### A table of band gap, density and mean nearest-neighbour distance for crystals of space group P-1

This table lists the band gap, density and mean nearest-neighbour distance of 12 crystals of space group P-1. The values were calculated with r2SCAN+rVV10 in the unnamed plane-wave code. The calculations did not produce the mean atomic mass. It was worked out from the formula.

```
crystal          mean atomic mass (u)  band gap (eV)  density (g/cm³)  mean nearest-neighbour distance (Å)
ZrHfSe6                            93            0.6             6.47                                 2.53
C4S3Br4                            42            1.5             3.12                                 1.72
SiH22C16Br6N2F2                    16            2.8             2.28                                 1.30
MnSb2F12                           35            2.5             4.40                                 1.91
MoTe4Br                           114            1.0             6.22                                 2.76
H5SeC9ClO                          14            1.3             2.13                                 1.28
TeH5C9ClO                          17            1.0             2.40                                 1.29
Ba2LaRuO6                          61            1.0             6.53                                 2.15
Te6H2C7                            57            0.3             4.54                                 1.58
PH2C8OF3                           13            1.5             1.94                                 1.31
H12C11S                             7            2.8             1.35                                 1.17
H5C9SClO                           12            1.4             1.77                                 1.27
```

The columns for mean atomic mass and band gap show a trend. The band gap mostly decreases as the mean atomic mass increases. Comparing SiH22C16Br6N2F2 and H5C9SClO shows an exception. The mean atomic mass is higher for SiH22C16Br6N2F2 (16 u) than for H5C9SClO (12 u). The band gap, however, is larger for SiH22C16Br6N2F2 (2.8 eV) than for H5C9SClO (1.4 eV).

The tendency also fails for MnSb2F12 and H5SeC9ClO. MnSb2F12 has a mean atomic mass of 35 u, while H5SeC9ClO has 14 u. So MnSb2F12 has the higher mean atomic mass. Its band gap is larger, though, with 2.5 eV against 1.3 eV for H5SeC9ClO. Of the crystals in the table, 3 contain fluorine. Their mean band gap is 2.3 eV. The mean band gap of all others is 1.2 eV.